### Crystals of three elements, computed band gap, transverse speed of sound, density and volume per atom

This table holds band gap, transverse speed of sound, density and volume per atom for 11 crystals of three elements, all calculated in SIESTA 5.4.2 at the PBEsol+D3(BJ) level.

```
crystal   structure  band gap (eV)  transverse speed of sound (km/s)  density (g/cm³)  volume per atom (Å³)
Al2PN          P3m1            0.0                               4.4             2.78                 14.77
Na4Br3Cl      Pm-3m            4.6                               2.2             3.21                 23.76
MgCdSe2       P-4m2            1.6                               1.7             4.54                 26.91
Zn4SeS3       P-43m            2.1                               2.7             4.55                 19.92
GeSiC2         P3m1            2.2                               6.0             4.67                 11.09
In3BP4        P-43m            0.5                               2.9             4.73                 21.02
AlInAs2        P3m1            0.7                               2.6             4.82                 25.12
Ga2AsP         P3m1            1.0                               3.1             4.82                 21.13
MgCd4Se5      I-4m2            1.0                               1.6             5.25                 27.50
LaAgF4         R-3m            2.4                               2.0             5.72                 15.61
CdSnO3          R32            0.3                               2.7             7.18                 12.90
```

GeSiC2 has the highest transverse speed of sound, 6.0 km/s. MgCd4Se5 has the lowest, 1.6 km/s. As a rule, the transverse speed of sound is lower in crystals whose volume per atom is larger. Ga2AsP and LaAgF4 go against this tendency. Ga2AsP has the larger volume per atom (21.13 Å³ against 15.61 Å³), yet its transverse speed of sound is higher: 3.1 km/s against 2.0 km/s.